Calculated effective electron mass, formation energy and minimum direct gap of crystals that contain indium

The table below lists the effective electron mass, formation energy and minimum direct gap of 17 crystals that contain indium, calculated with PBE in GPAW 26.7.0.

| crystal | electron mass (mₑ) | formation energy (eV/atom) | minimum direct gap (eV) |
|---|---|---|---|
| Be2InN2Cl (P-6m2) | 0.258 | −0.286 | 0.8 |
| Al2In3BN6 (Cm) | 0.182 | −0.302 | 1.0 |
| AlIn3P4 (Amm2) | 0.085 | −0.335 | 0.9 |
| AlIn3P4 (P-43m) | 0.092 | −0.343 | 1.1 |
| In2HgAs2Br2 (C2) | 0.292 | −0.350 | 1.4 |
| In4Te2SeS (Pm) | 0.235 | −0.378 | 1.1 |
| InAgPCl (P3m1) | 0.106 | −0.383 | 0.8 |
| Al8GaInAs10 (Cm) | 0.090 | −0.440 | 1.2 |
| AlInCu2S4 (P-3m1) | 0.344 | −0.528 | 1.3 |
| ZnIn2S4 (spinel) | 0.114 | −0.633 | 1.2 |
| Sc2AlIn3N6 (P1) | 0.303 | −0.685 | 1.7 |
| Sc3AlIn2N6 (C2/m) | 0.581 | −0.948 | 1.9 |
| LiInTl2Cl6 (P-3m1) | 0.907 | −1.260 | 3.6 |
| Y3Sc2InN6 (P3m1) | 0.321 | −1.399 | 1.1 |
| In2Si2O7 (C2/m) | 0.351 | −2.182 | 2.7 |
| La2InBiO6 (P-6m2) | 0.704 | −2.378 | 2.7 |
| Hf2In2O7 (C2/m) | 0.474 | −2.447 | 2.6 |

The largest effective electron mass in the table belongs to LiInTl2Cl6, at 0.907 mₑ, while the smallest is that of AlIn3P4 (Amm2), at 0.085 mₑ. As a general tendency, rather than a rule, the crystals with a larger effective electron mass are also those with a larger minimum direct gap. The tendency does not hold for Be2InN2Cl and Al8GaInAs10. The effective electron mass is 0.258 mₑ for Be2InN2Cl and 0.090 mₑ for Al8GaInAs10, but the minimum direct gap of Be2InN2Cl, 0.8 eV, is smaller than the 1.2 eV of Al8GaInAs10. Averaged over the 3 crystals that contain phosphorus, the effective electron mass is 0.094 mₑ. For the others, the mean is 0.368 mₑ. Whether each of these crystals can actually be prepared is not determined by calculations of this type, and several exist only on paper.